## Formation energy, minimum optical phonon frequency, maximum zone-centre phonon frequency without LO shift and volume per atom across crystals of space group C2/m

The table lists 9 crystals of space group C2/m with their formation energy, minimum optical phonon frequency, maximum zone-centre phonon frequency without LO shift and volume per atom. I calculated all values with PBEsol in the unnamed code.

```
crystal    formation energy (eV/atom)  min. optical phonon at Γ (cm⁻¹)  max. phonon at Γ, no LO shift (cm⁻¹)  volume per atom (Å³)
Sc6BN7                        -1.4903                           -606.7                                   708                 10.49
Hf2TiNbC4                     -0.8953                            157.1                                   716                 11.33
Y2ScInN4                      -1.3581                            109.8                                   569                 13.07
Y2Si2Se7                      -0.8915                           -121.7                                   422                 27.33
Li2CO3                        -1.8634                           -128.1                                  1466                  8.91
Zr2HfN3                       -1.9207                            114.6                                   515                 11.67
Al2NiRh                       -0.5607                            149.8                                   384                 13.03
HfCu2Se3                      -0.7291                             40.5                                   246                 20.06
SnPb3Se4                      -0.5152                             44.8                                   143                 27.84
```

The highest formation energy in the table belongs to SnPb3Se4, at -0.5152 eV/atom, and the lowest to Zr2HfN3, at -1.9207 eV/atom. As a rule, the formation energy is lower where the maximum zone-centre phonon frequency without LO shift is higher, with some exceptions. Hf2TiNbC4 and Zr2HfN3 do not fit the tendency. With 716 cm⁻¹ against 515 cm⁻¹, Hf2TiNbC4 has the higher maximum zone-centre phonon frequency without LO shift, while its formation energy of -0.8953 eV/atom is higher than the -1.9207 eV/atom of Zr2HfN3. Sc6BN7 and Hf2TiNbC4 have nearly the same maximum zone-centre phonon frequency without LO shift (708 cm⁻¹ and 716 cm⁻¹), but clearly different formation energies: -1.4903 eV/atom and -0.8953 eV/atom.

A negative phonon frequency in the table denotes an imaginary one. It indicates that the structure, in this form, is not stable.